I ran r2SCAN calculations in GPAW for 7 crystals that contain boron and collected their density, density of states near the Fermi level and volume per atom in the table below.

| crystal | density (g/cm³) | DOS within 0.2 eV of the Fermi level (states/eV per atom) | volume per atom (Å³) |
|---|---|---|---|
| In2BSbAs2 (I-4m2) | 5.70 | 0.17 | 24.842 |
| WB2 (P6/mmm) | 12.98 | 0.44 | 8.759 |
| OsRe2B2 (P4/mbm) | 17.82 | 0.51 | 10.888 |
| YAg3B (Pm-3m) | 7.90 | 0.38 | 17.802 |
| ReB2 (P6_3/mmc) | 12.71 | 0.19 | 9.049 |
| VB2 (P6/mmm) | 5.14 | 0.38 | 7.810 |
| ReB (Cmcm) | 16.32 | 0.44 | 10.023 |

Of all entries, OsRe2B2 comes out with the highest density of states near the Fermi level (0.51 states/eV per atom). The lowest density of states near the Fermi level is that of In2BSbAs2, at 0.17 states/eV per atom. As a rule in this table, a higher density goes together with a higher density of states near the Fermi level. I note ReB2 against VB2 as an exception: the density is 12.71 g/cm³ vs. 5.14 g/cm³, so the density of ReB2 is higher, while its density of states near the Fermi level, 0.19 states/eV per atom, is lower than the 0.38 states/eV per atom I get for VB2.